### Results for crystals of three elements: elastic constant C11, elastic constant C12 and volume per atom

SIESTA 5.4.2 was used with LDA to calculate the elastic constant C11, elastic constant C12 and volume per atom of 11 crystals of three elements. The table gives the results.

```
crystal                    C11 (GPa)  C12 (GPa)  volume per atom (Å³)
WMoN2 (P6_3/mmc)               683.4      268.0                 9.791
MgSiN2 (I-42d)                 325.4       89.3                10.432
ZnGeN2 (R3m)                   296.4      126.1                11.324
LiAlCu2 (Heusler)              144.2      104.0                11.732
CsNbO3 (cubic perovskite)      392.9       99.7                13.495
VFeSb (half-Heusler)           345.9      134.9                15.404
Li2InPb (Heusler)               55.8       35.4                19.372
CdHgS2 (P4/mmm)                139.8       79.0                19.628
Zn2AsI (R3m)                    92.8       41.8                25.790
K2BaS2 (P-3m1)                  58.5       25.7                30.390
SnPbTe2 (R-3m)                  90.8       20.5                31.879
```

- For WMoN2, the elastic constant C12 is 268.0 GPa. No other crystal here reaches that. At the other end stands SnPbTe2, with 20.5 GPa.
- Crystals with a higher elastic constant C11 mostly have a higher elastic constant C12 as well.
- Check MgSiN2 and LiAlCu2 for yourself. MgSiN2 has the higher elastic constant C11 (325.4 GPa, against 144.2 GPa for LiAlCu2), yet its elastic constant C12 (89.3 GPa) is lower than that of LiAlCu2 (104.0 GPa).
- Averaged over the 3 crystals that contain nitrogen, the elastic constant C12 is 161.1 GPa. Averaged over the others, it is 67.6 GPa.